A look at crystals that contain lithium through their band gaps

None of the numbers in this table were measured. They are the band gaps of 12 crystals that contain lithium, computed with rSCAN in GPAW 26.7.0. These calculations start from structures that had already been relaxed, using r2SCAN rather than the method applied here. The mean atomic mass was not computed in the calculations but derived from the formula.

```
crystal,mean atomic mass (u),band gap (eV)
LiBiTe2 (R-3m),118,1.39
Na3LiI4 (Pm-3m),73,4.46
LiInSe2 (Pna2_1),70,2.12
NaLi3I4 (Pm-3m),69,4.78
Cs2LiLuCl6 (Fm-3m),66,5.82
LiMg2Hg (Heusler),64,0.00
LiIn (CsCl type),61,0.00
LiIn (R-3m),61,0.00
LiGaSe2 (Pna2_1),59,2.70
LiScSe2 (I4_1/amd),52,1.25
LiAlSe2 (Pna2_1),48,3.77
Li2SnN2 (P-3m1),32,2.53
```

The mean atomic mass does not appear to follow the band gap in any clear way for this set of crystals. On average, the band gap is 0.71 eV for the 3 crystals that contain indium and 2.97 eV for the remaining ones.